# A worked example: effective electron mass, band gap and effective hole mass in crystals that contain arsenic

We calculated the effective electron mass, band gap and effective hole mass of 11 crystals that contain arsenic with mBJ, running the calculations in VASP. The table gathers the results. The structures used here were relaxed beforehand with PBEsol, another method.

| crystal | structure | electron mass (mₑ) | band gap (eV) | hole mass (mₑ) |
|---|---|---|---|---|
| GaIn3Sb3As | Cm | 0.033 | 0.38 | 0.1 |
| In3As2P | P3m1 | 0.067 | 0.83 | 0.2 |
| GaIn2BAs4 | I-4 | 0.096 | 1.25 | 0.2 |
| Al3Ga4As7 | P1 | 0.121 | 2.03 | 0.2 |
| AlIn2As3 | Cm | 0.091 | 1.23 | 0.3 |
| Al5Sb3As2 | I-4m2 | 0.224 | 1.45 | 0.3 |
| BeGeAsP | I2_12_12_1 | 0.394 | 1.29 | 0.3 |
| Al3InSb2As2 | Pm | 0.260 | 1.30 | 0.3 |
| Al2GaBAs4 | P-42m | 0.254 | 1.12 | 0.3 |
| Al4SbAs3 | R3m | 0.372 | 1.30 | 0.3 |
| Sc2AsPO8 | I-4m2 | 0.870 | 5.30 | 4.0 |

There is a tendency here, though not a strict law. A larger band gap generally goes with a larger effective electron mass. Al3Ga4As7 and BeGeAsP run against this tendency. Al3Ga4As7 has the larger band gap of the two (2.03 eV and 1.29 eV), while its effective electron mass is smaller (0.121 mₑ and 0.394 mₑ). GaIn2BAs4 and Al2GaBAs4 break the trend as well: GaIn2BAs4 has the larger band gap (1.25 eV against 1.12 eV), yet its effective electron mass of 0.096 mₑ is smaller than the 0.254 mₑ of Al2GaBAs4.